Table of crystals that contain magnesium with effective hole mass, effective electron mass and density

The table lists the effective hole mass, effective electron mass and density of 8 crystals that contain magnesium. All values were calculated with r2SCAN+D3(BJ)-ATM in the unnamed plane-wave code.

```
crystal             hole mass (mₑ)  electron mass (mₑ)  density (g/cm³)
SrMgO2 (P4/mmm)              1.059                 0.3            4.319
Mg3CdSe4 (P-43m)             0.493                 0.2            3.918
MgZnO2 (P-3m1)               1.306                 0.3            5.355
Mg4Zn3O7 (C2/m)              1.422                 0.3            5.114
MgSe (zinc blende)           0.570                 0.2            3.304
MgZn3Cd2O6 (P31m)            0.602                 0.2            5.730
MgZnSiGeP4 (I-4)             0.342                 0.5            3.228
MgCdSi2P4 (I-4)              0.371                 0.4            3.161
```

The highest density in the table belongs to MgZn3Cd2O6, at 5.730 g/cm³. The lowest belongs to MgCdSi2P4, at 3.161 g/cm³. As a rule, a higher density goes with a larger effective hole mass in this table.

An exception is MgZn3Cd2O6. Its density of 5.730 g/cm³ is higher than the 5.114 g/cm³ of Mg4Zn3O7. Its effective hole mass of 0.602 mₑ is smaller than the 1.422 mₑ of Mg4Zn3O7. Averaged over the 4 crystals that contain oxygen, the density is 5.130 g/cm³. Averaged over the others, it is 3.403 g/cm³.